**The density of states near the Fermi level and Fermi velocity of crystals of space group P4/mmm from calculation**

I ran PBE calculations in Elk for 14 crystals of space group P4/mmm, and the table gives their density of states near the Fermi level and Fermi velocity. The crystal structures used here had been relaxed beforehand with PBEsol. Mean atomic masses are taken from the formulas and are not calculated results.

| crystal | DOS within 0.2 eV of the Fermi level (states/eV per atom) | mean atomic mass (u) | mean Fermi velocity (×10⁵ m/s) |
|---|---|---|---|
| TiMnHg2 | 2.04 | 126.0 | 1.6 |
| TiTaRu2 | 0.77 | 107.7 | 3.5 |
| AgRu | 1.35 | 104.5 | 3.8 |
| AlRu2Mo | 0.64 | 81.3 | 3.9 |
| NiW | 0.91 | 121.3 | 4.0 |
| AgRh3 | 1.01 | 104.2 | 4.0 |
| NiRuGe2 | 0.50 | 76.3 | 4.3 |
| NbIrRu2 | 0.91 | 121.8 | 4.8 |
| TaVC2 | 0.49 | 64.0 | 5.3 |
| NbAlRu2 | 0.18 | 80.5 | 5.3 |
| MgHgS2 | 0.21 | 72.3 | 5.7 |
| LiAuSe | 0.30 | 94.3 | 6.4 |
| ZrHfB2 | 0.55 | 72.8 | 6.6 |
| AgPd | 0.42 | 107.1 | 7.3 |

The density of states near the Fermi level and the Fermi velocity tend to move in opposite directions in this set. Against this trend, ZrHfB2 has a Fermi velocity of 6.6 ×10⁵ m/s, which is higher than the 5.3 ×10⁵ m/s of NbAlRu2, although its density of states near the Fermi level of 0.55 states/eV per atom is higher than the 0.18 states/eV per atom of NbAlRu2. In this set, AgPd has the highest Fermi velocity and TiMnHg2 the lowest Fermi velocity, with values of 7.3 ×10⁵ m/s and 1.6 ×10⁵ m/s.